# Crystals of space group R-3m: calculated formation energy and mean nearest-neighbour distance

We consider 6 crystals of space group R-3m. Their formation energy and mean nearest-neighbour distance were calculated at the r2SCAN level with VASP 6.6.1 and are listed in the table. Unlike the other columns, the mean atomic mass is fixed by the formula and was not calculated.

| crystal | formation energy (eV/atom) | mean nearest-neighbour distance (Å) | mean atomic mass (u) |
|---|---|---|---|
| B6Sb | 0.0052 | 1.8154 | 26.66 |
| CoCuO2 | −1.1357 | 1.8599 | 38.62 |
| LiAuCl2 | −0.9348 | 2.6281 | 68.70 |
| TiSn3Se8 | −0.5943 | 2.6485 | 86.31 |
| BaPb3 | −0.5021 | 3.3798 | 189.73 |
| Sr4Ca | 0.0167 | 4.1728 | 78.11 |

A higher mean atomic mass is mostly accompanied by a larger mean nearest-neighbour distance in this set, though not in every case. An example that departs from the trend is TiSn3Se8. Its mean atomic mass of 86.31 u lies above the 78.11 u of Sr4Ca, yet its mean nearest-neighbour distance is smaller: 2.6485 Å against 4.1728 Å. The values of the mean nearest-neighbour distance span a range between B6Sb, at 1.8154 Å, and Sr4Ca, at 4.1728 Å.